Calculated density of states near the Fermi level and surface energy of films with (001) faces that contain silver

The table lists the calculated density of states near the Fermi level and surface energy of 6 films with (001) faces that contain silver. All values were obtained with r2SCAN in GPAW 26.7.0.

| crystal | crystal structure | film | DOS within 0.2 eV of the Fermi level (states/eV per atom) | surface energy (J/m²) |
|---|---|---|---|---|
| CuAgSn(001) | I4/mmm | 6.3 Å | 0.23 | 0.467 |
| CaAg(001) | Cmcm | 13.7 Å | 0.62 | 0.736 |
| CuAg(001) | P4/nmm | 7.2 Å | 0.28 | 1.002 |
| Ag2Pt3(001) | C2/m | 13.5 Å | 0.75 | 1.345 |
| Cu6Ag(001) | C2/m | 17.2 Å | 0.31 | 1.904 |
| TaAg(001) | P4/nmm | 6.0 Å | 1.77 | 4.262 |

- Where the surface energy is higher, the density of states near the Fermi level is mostly higher too.
- One deviation from the trend is found when CuAg(001) is compared with CaAg(001): with a higher surface energy (1.002 J/m² against 0.736 J/m²), CuAg(001) nevertheless has a density of states near the Fermi level that is lower (0.28 states/eV per atom against 0.62 states/eV per atom).
- The density of states near the Fermi level ranges from 0.23 states/eV per atom for CuAgSn(001) to 1.77 states/eV per atom for TaAg(001).
- The 3 crystals that contain copper have a mean density of states near the Fermi level of 0.27 states/eV per atom, whereas the mean for the remaining crystals is 1.05 states/eV per atom.